**Table of maximum atomic spin moment and density of states near the Fermi level: point defects in crystals that contain iron**

For 10 point defects in crystals that contain iron, the following table gives the maximum atomic spin moment and density of states near the Fermi level. All values were calculated with r2SCAN, using the unnamed code. The crystal structures had been relaxed beforehand with another method, PBEsol.

```
crystal	crystal structure	defect	max. spin moment of an atom (μB)	DOS within 0.4 eV of the Fermi level (states/eV per atom)
Ti2MnFeO6	R3	Co-doped, cell of 40 atoms	3.72	0.2
TiFeO3	R-3	Fe interstitial, cell of 41 atoms	3.41	0.4
MnFe2Co4Ni5	Pmmm	25% Cu	3.26	0.7
FeNi6Pt	Fm-3m	Co-doped, cell of 32 atoms	3.25	0.8
FeCo3Ni3Pt	P-4m2	Cu-doped, cell of 32 atoms	2.99	0.8
FeNi	Fmmm	25% Cu	2.94	0.7
MnFe3	P4/mmm	Fe vacancy (next to 4 Fe and 4 Mn), cell of 31 atoms	2.76	0.8
FeCo2NiB2	Cm	Ru-doped, cell of 36 atoms	2.52	0.7
Zr2GaFe3	P6_3/mmc	Sn-doped, cell of 36 atoms	2.10	0.6
FeNi3B4	Pm	O interstitial, cell of 33 atoms	1.46	0.3
```

Looking down the column for maximum atomic spin moment, we find the largest value for Co-doped Ti2MnFeO6 (3.72 μB) and the smallest for the O interstitial in FeNi3B4 (1.46 μB). In this table, maximum atomic spin moment and density of states near the Fermi level show no clear relation to each other.